Crystals of space group Amm2 that contain germanium with their computed density of states near the Fermi level and density

Listed are 7 crystals of space group Amm2 that contain germanium together with their density of states near the Fermi level and density. The numbers come from calculations with PBE, run in CP2K. No calculation is behind the mean atomic mass. It is fixed by the composition given in the formula.

\begin{tabular}{lrrr}
\hline
crystal & DOS within 0.2 eV of the Fermi level (states/eV per atom) & mean atomic mass (u) & density (g/cm³) \\
\hline
VWSi3Ge & 0.338 & 65.28 & 7.891 \\
NbWSi3Ge & 0.262 & 72.27 & 8.166 \\
Sc2SiGe & 0.513 & 47.66 & 4.236 \\
Nb3CoPd2Ge3 & 0.818 & 85.38 & 9.066 \\
PdPt5Ge3 & 0.246 & 144.41 & 15.104 \\
VMoSi3Ge & 0.370 & 50.63 & 6.109 \\
TaWSi3Ge & 0.244 & 86.95 & 9.898 \\
\hline
\end{tabular}

Of all entries, PdPt5Ge3 has the highest density (15.104 g/cm³) and Sc2SiGe has the lowest density (4.236 g/cm³). The ranking by density and the ranking by mean atomic mass are identical for every crystal in the table. The series VWSi3Ge 7.891 g/cm³, NbWSi3Ge 8.166 g/cm³, TaWSi3Ge 9.898 g/cm³ replaces one element by the next one down its group each time. The density increases at each step.

With PBE, calculated volumes usually come out slightly above measurement, and densities slightly below.